A look at density of states near the Fermi level, maximum shift of a host atom and outward shift of the neighbours in germanium vacancies in crystals that contain germanium

Here 10 germanium vacancies in crystals that contain germanium are set side by side by their density of states near the Fermi level, maximum shift of a host atom and outward shift of the neighbours. Every value was computed with LDA using CP2K 2026.2.

```
crystal	crystal structure	defect	DOS within 0.4 eV of the Fermi level (states/eV per atom)	max. shift of a host atom (Å)	mean outward shift of neighbours (Å)
Ge	Pm-3m	Ge vacancy, cell of 31 atoms	0.43	0.07	0.068
ZrGeSb	P4/nmm	Ge vacancy, cell of 23 atoms	0.40	0.04	-0.001
Si3Ge	R-3m	Ge vacancy, cell of 31 atoms	0.48	0.08	0.030
SiGe5Sn2	R3m	Ge vacancy (site 1 of 5), cell of 31 atoms	0.22	1.98	-0.541
Ge9Sn	R3m	Ge vacancy (site 8 of 9), cell of 29 atoms	0.21	0.40	-0.332
Si4Ge3Sn	P3m1	Ge vacancy (next to 4 Si), cell of 31 atoms	0.18	0.35	-0.143
Ge3Sn	Cm	Ge vacancy (site 8 of 9), cell of 23 atoms	0.22	0.54	-0.251
SiGeSn	P3m1	Ge vacancy (next to 4 Sn), cell of 23 atoms	0.27	0.45	-0.325
Si4Ge5Sn	R3m	Ge vacancy (site 4 of 5), cell of 29 atoms	0.19	2.08	-0.605
Si5Ge5Pb2	P3m1	Ge vacancy (site 3 of 5), cell of 35 atoms	0.20	1.07	-0.452
```

In most cases, the crystals with the higher density of states near the Fermi level are also the ones with the larger outward shift of the neighbours. The Ge vacancy in SiGe5Sn2 and the Ge vacancy in Si4Ge3Sn go against the tendency: the Ge vacancy in SiGe5Sn2 has the higher density of states near the Fermi level of the two (0.22 states/eV per atom against 0.18 states/eV per atom), while its outward shift of the neighbours is smaller (-0.541 Å against -0.143 Å).